### Fermi velocity and density of states near the Fermi level of crystals that contain nickel

Calculations with PBEsol in FLEUR MaX-R8.1 gave the Fermi velocity and density of states near the Fermi level of 8 crystals that contain nickel, which are collected in the table. Before these calculations, the structures were relaxed with r2SCAN, which is not the method used here. The mean atomic mass in the table is not a result of the calculations. It follows directly from the chemical formula.

| crystal | structure | mean atomic mass (u) | mean Fermi velocity (×10⁵ m/s) | DOS within 0.2 eV of the Fermi level (states/eV per atom) |
|---|---|---|---|---|
| AlGaNi2 | P4/mmm | 53.5 | 6.89 | 0.431 |
| MgNi2Sn | Heusler | 65.1 | 6.44 | 0.502 |
| NiSi | Pmmn | 43.4 | 5.77 | 0.277 |
| LiNi2Sn | Heusler | 60.8 | 5.24 | 0.623 |
| BaZn2Ni | R3m | 81.7 | 4.52 | 0.669 |
| NiSe | NiAs type | 68.8 | 4.37 | 0.632 |
| NiPdO2 | R-3m | 49.3 | 3.11 | 0.606 |
| TiNi2Sn | Heusler | 71.0 | 3.04 | 0.665 |

A higher mean atomic mass mostly goes together with a higher density of states near the Fermi level in this table. An exception is found in AlGaNi2 and NiPdO2: the mean atomic mass of AlGaNi2 is higher (53.5 u against 49.3 u), but its density of states near the Fermi level of 0.431 states/eV per atom is lower than the 0.606 states/eV per atom of NiPdO2. Among these crystals the density of states near the Fermi level is highest for BaZn2Ni (0.669 states/eV per atom) and lowest for NiSi (0.277 states/eV per atom).